## Elastic constant C11, mean nearest-neighbour distance and elastic constant C12 for a set of crystals of three elements

The table lists the elastic constant C11, mean nearest-neighbour distance and elastic constant C12 of 15 crystals of three elements. All values were calculated with SevenNet-l3i5 in SevenNet.

| crystal | structure | C11 (GPa) | mean nearest-neighbour distance (Å) | C12 (GPa) |
|---|---|---|---|---|
| ZnCd2Te3 | I-4m2 | 60.6 | 2.7830 | 19.75 |
| Sr3SnO | Pm-3m | 61.4 | 2.8059 | 22.91 |
| Cu2AgSn | Heusler | 91.7 | 2.7606 | 104.90 |
| ZnCd2Pt | P4/mmm | 95.5 | 2.8148 | 105.58 |
| YAgF4 | R-3m | 123.3 | 2.3060 | 57.99 |
| Fe2Ag3Pd3 | P4mm | 150.2 | 2.6855 | 101.07 |
| Au2C3I | R-3m | 178.4 | 2.0928 | 90.19 |
| NdNi3C | Pm-3m | 228.6 | 2.1713 | 88.65 |
| Co3Cu3Sn2 | R-3m | 240.3 | 2.5474 | 156.62 |
| Co3PtSi4 | R3 | 303.2 | 2.3563 | 189.76 |
| Mn2Sb2O7 | Fd-3m | 306.9 | 2.0263 | 152.35 |
| ScAl5N6 | R3 | 324.0 | 1.9135 | 142.20 |
| Sc4Ti3O12 | R-3 | 339.7 | 2.0040 | 162.46 |
| TiMoN2 | P-3m1 | 379.9 | 2.1542 | 222.82 |
| TiMnN2 | P6_3/mmc | 429.7 | 2.0481 | 206.04 |

Where the mean nearest-neighbour distance was larger, the elastic constant C11 was mostly lower. Not every pair followed it. Co3PtSi4 had a larger mean nearest-neighbour distance than Au2C3I (2.3563 Å against 2.0928 Å), but an elastic constant C11 of 303.2 GPa, which was higher than the 178.4 GPa of Au2C3I. Another exception was found for TiMoN2, which had a larger mean nearest-neighbour distance than Mn2Sb2O7 (2.1542 Å and 2.0263 Å) but an elastic constant C11 that was higher (379.9 GPa and 306.9 GPa). A close match in mean nearest-neighbour distance (2.1713 Å for NdNi3C, 2.1542 Å for TiMoN2) did not carry over to the elastic constant C11, which was 228.6 GPa and 379.9 GPa respectively. The largest mean nearest-neighbour distance in the table belonged to ZnCd2Pt (2.8148 Å), the smallest to ScAl5N6 (1.9135 Å).